I ran PBEsol calculations in GPAW 26.7.0 for 14 crystals that contain sodium, and the table collects the resulting band gap, density and mean nearest-neighbour distance. The mean atomic mass in the table follows from the formula alone, not from any calculation.

```
crystal              band gap (eV)  density (g/cm³)  mean atomic mass (u)  mean nearest-neighbour distance (Å)
NaI (zinc blende)             3.76             2.83                  74.9                               3.0576
Na2CdCl4 (Pbam)               3.65             3.09                  42.9                               2.6583
Rb2NaBiF6 (P4/mmm)            3.20             4.47                  51.7                               2.3572
BaNaCeNbO6 (F-43m)            2.21             5.48                  48.9                               2.2035
BaNaCeBiO6 (F-43m)            2.14             6.38                  60.5                               2.2909
Na2LiY3S6 (C2/m)              2.08             3.33                  42.7                               2.7347
NaAl2AgSe4 (I-4)              1.63             4.13                  62.6                               2.4762
Na2CdSnSe4 (I-42m)            1.31             5.01                  74.1                               2.7303
NaBeAs (P6_3/mmc)             1.25             3.18                  35.6                               2.5094
Na3AlSeC (Ima2)               0.52             2.59                  31.2                               2.4288
NaPd3 (I4/mmm)                0.00             9.25                  85.6                               2.7863
NaZn4Bi2 (R-3m)               0.00             7.40                 100.4                               2.7676
NaLiSi2 (Imm2)                0.00             1.41                  21.5                               2.5162
NaHg2 (cubic Laves)           0.00             9.36                 141.4                               3.1570
```

- The density and the mean atomic mass largely move in step: the higher the one, the higher the other, as a rule.
- BaNaCeNbO6 and NaI break the pattern. With 5.48 g/cm³, BaNaCeNbO6 has the higher density (against 2.83 g/cm³ for NaI), while its mean atomic mass of 48.9 u is lower than the 74.9 u of NaI.
- Although the atoms of NaI are heavier than those of BaNaCeNbO6, it ends up less dense. Each atom in NaI occupies 44.008 Å³, while in BaNaCeNbO6 it occupies 14.833 Å³, and with density defined as mean atomic mass over volume per atom, this difference in volume decides the matter.
- NaPd3 and NaHg2 have almost the same density, 9.25 g/cm³ and 9.36 g/cm³, but clearly different mean atomic masses: 85.6 u and 141.4 u.

Measured band gaps are usually larger than those calculated with PBEsol.